Mean nearest-neighbour distance and formation energy of crystals that contain nitrogen

This table covers 8 crystals that contain nitrogen. Their mean nearest-neighbour distance and formation energy were calculated with PET-MAD-S 1.6 using UPET. Mean atomic masses in the table come directly from the formulas, not from the calculations.

```
crystal,structure,mean nearest-neighbour distance (Å),mean atomic mass (u),formation energy (eV/atom)
AlIn5SbAs3N2,P1,2.291,81.3,-0.194
AlGa4Sb4N,Cm,2.385,80.7,-0.096
HfTiNbN3,I4mm,2.145,60.2,-1.700
Zr3N4,I-43d,2.080,47.1,-1.614
YAlGa2N4,R3m,2.149,38.9,-0.826
ZrAlN2,R-3m,2.130,36.6,-1.498
Sc2Al2GaInN6,Amm2,2.050,34.4,-1.133
ZrSi4GeN8,I-4,1.763,27.7,-1.020
```

- Crystals with a higher mean atomic mass tend to have a larger mean nearest-neighbour distance as well.
- Against the trend, AlIn5SbAs3N2 combines a higher mean atomic mass than AlGa4Sb4N (81.3 u versus 80.7 u) with a smaller mean nearest-neighbour distance (2.291 Å versus 2.385 Å).
- AlGa4Sb4N shows the largest mean nearest-neighbour distance in the table (2.385 Å), while ZrSi4GeN8 shows the smallest (1.763 Å).